What follows is a table of ionisation energy, surface energy and minimum direct gap for 9 films that contain copper, computed with VASP 6.6.1 at the PBE level.

| crystal | crystal structure | film | ionisation energy (eV) | surface energy (J/m²) | minimum direct gap (eV) |
|---|---|---|---|---|---|
| YCuTeO(11-20) | P3m1 | 6.0 Å | 4.177 | 0.177 | 1.679 |
| CuBiSCl2(100) | Cmcm | 8.0 Å | 5.328 | 0.189 | 0.936 |
| CuSe2(110) | Pa-3 | 4.4 Å | 5.451 | 0.246 | 0.403 |
| CuAgAs2S2(100) | Pmn2_1 | 3.9 Å | 5.099 | 0.248 | 0.362 |
| LiCuO(110) | I4/mmm | 18.1 Å | 3.913 | 0.310 | 1.644 |
| LiCuH2(110) | I-42d | 4.5 Å | 4.209 | 0.562 | 2.215 |
| AlInCu2O4(010) | C2/m | 7.7 Å | 4.643 | 0.770 | 0.225 |
| AlCuNCl(11-20) | P3m1 | 4.9 Å | 5.034 | 0.909 | 1.080 |
| AlIn2Cu3O6(100) | C2/m | 21.4 Å | 5.661 | 1.593 | 0.146 |

Across the table, crystals with a higher ionisation energy tend to have a smaller minimum direct gap, although the trend is not strict. An example that runs the other way is CuBiSCl2(100), whose ionisation energy of 5.328 eV is higher than the 4.643 eV of AlInCu2O4(010), while its minimum direct gap, 0.936 eV, is larger than the 0.225 eV found for AlInCu2O4(010). Among the crystals listed, the highest ionisation energy belongs to AlIn2Cu3O6(100) (5.661 eV) and the lowest ionisation energy to LiCuO(110) (3.913 eV).